Below are 12 lithium interstitials with their maximum shift of a host atom, defect formation energy and maximum gap near the Fermi level. The values come from calculations with PBEsol, run in GPAW 26.7.0.

```
crystal    crystal structure                                                                      defect  max. shift of a host atom (Å)  defect formation energy (eV)  max. gap near the Fermi level (eV)
LiH                     R-3m  Li interstitial, −2.4% biaxial strain in the (111) plane, cell of 55 atoms                           0.45                         3.747                                2.79
LiHS                  Pmc2_1                                           Li interstitial, cell of 25 atoms                           0.77                         0.574                                2.18
ZnSe             zinc blende                                           Li interstitial, cell of 33 atoms                           0.07                         0.633                                1.25
PtP2                    Pa-3                                           Li interstitial, cell of 25 atoms                           0.31                         1.793                                1.01
Cs2SiAs2                Ibam                                           Li interstitial, cell of 31 atoms                           0.50                         0.788                                0.78
K2GeAs2                 Ibam                                           Li interstitial, cell of 31 atoms                           0.49                        -0.046                                0.68
AgP2                  P2_1/c                                           Li interstitial, cell of 25 atoms                           0.54                         0.461                                0.57
AlGaInAs3               Imm2                                           Li interstitial, cell of 31 atoms                           0.07                         0.097                                0.49
Si5Ge                   C2/m                                           Li interstitial, cell of 25 atoms                           0.09                         0.126                                0.48
Si2Ge                   P3m1                                           Li interstitial, cell of 25 atoms                           0.10                         0.250                                0.48
Si7Ge                    R3m                                           Li interstitial, cell of 33 atoms                           0.09                         0.157                                0.43
SiGe                    Imm2  Li interstitial, +1.2% biaxial strain in the (110) plane, cell of 33 atoms                           0.09                         0.247                                0.39
```

The largest value of the defect formation energy is 3.747 eV, for the Li interstitial in LiH. The smallest is -0.046 eV, for the Li interstitial in K2GeAs2. Crystals with a higher defect formation energy mostly have a larger maximum gap near the Fermi level. The tendency does not hold for the Li interstitial in SiGe and the Li interstitial in K2GeAs2. The defect formation energy of the Li interstitial in SiGe is higher (0.247 eV, against -0.046 eV for the Li interstitial in K2GeAs2). Its maximum gap near the Fermi level is smaller (0.39 eV, against 0.68 eV). Mean defect formation energy of the 5 crystals that contain germanium: 0.147 eV. Mean defect formation energy of the others: 1.156 eV. The defects are neutral. Their energies are for atoms exchanged with the pure elements.